Using VASP with r2SCAN, we calculated the density of states near the Fermi level, formation energy, Poisson's ratio and shear modulus of 8 crystals that contain calcium, and the results are collected in the table.

```
crystal	DOS within 0.2 eV of the Fermi level (states/eV per atom)	formation energy (eV/atom)	Poisson's ratio	shear modulus (GPa)
SrCa3 (Cu3Au type)	1.23	0.01	0.297	7.41
CaSnPb2 (P4/mmm)	0.33	-0.38	0.313	18.76
Ca6AuSiN2 (Fm-3m)	0.57	-0.83	0.234	39.12
Ca6SiSnN2 (Fm-3m)	0.75	-0.85	0.229	39.69
CaPd2 (cubic Laves)	0.50	-0.72	0.331	40.01
Ca6SiGeN2 (Fm-3m)	0.77	-0.81	0.224	41.58
Ca6SiBiN2 (Fm-3m)	0.49	-0.98	0.194	46.87
CaWO3 (cubic perovskite)	0.32	-2.47	0.381	56.05
```

Values of shear modulus range from 7.41 GPa for SrCa3 up to 56.05 GPa for CaWO3. Shear modulus and formation energy tend to move in opposite directions here: where the shear modulus is higher, the formation energy is usually lower. CaPd2 and Ca6AuSiN2 run against this tendency: CaPd2 has the higher shear modulus of the two (40.01 GPa against 39.12 GPa), yet its formation energy is higher (-0.72 eV/atom against -0.83 eV/atom).